## Table of formation energy and mean nearest-neighbour distance for crystals that contain titanium

The table below gives the formation energy and mean nearest-neighbour distance of 9 crystals that contain titanium, all calculated with r2SCAN in VASP.

```
crystal                 formation energy (eV/atom)  mean nearest-neighbour distance (Å)
BaSrZrTiO6 (Pm)                             -3.537                                2.123
ZrTiO4 (Pmmn)                               -3.458                                1.986
NaLaHfTiO6 (F-43m)                          -3.428                                2.122
BaSr2Ti4PbO12 (P4/mmm)                      -3.251                                2.125
Ti2SnPb3O9 (Pmm2)                           -2.252                                2.038
ZrHfTiN3 (P2_1/m)                           -1.961                                2.203
Ti2MoCN2 (P-3m1)                            -1.236                                2.124
TiNbAl6 (C2/m)                              -0.462                                2.699
TiMo2 (cubic Laves)                          0.000                                2.765
```

A higher formation energy generally goes with a larger mean nearest-neighbour distance in this table, with some exceptions. Compared with BaSrZrTiO6, Ti2SnPb3O9 has the higher formation energy (-2.252 eV/atom against -3.537 eV/atom) and yet the smaller mean nearest-neighbour distance (2.038 Å against 2.123 Å). Splitting the table gives a mean formation energy of -3.185 eV/atom for the 5 crystals that contain oxygen and of -0.915 eV/atom for all others. In this table the highest formation energy belongs to TiMo2 (0.000 eV/atom) and the lowest to BaSrZrTiO6 (-3.537 eV/atom).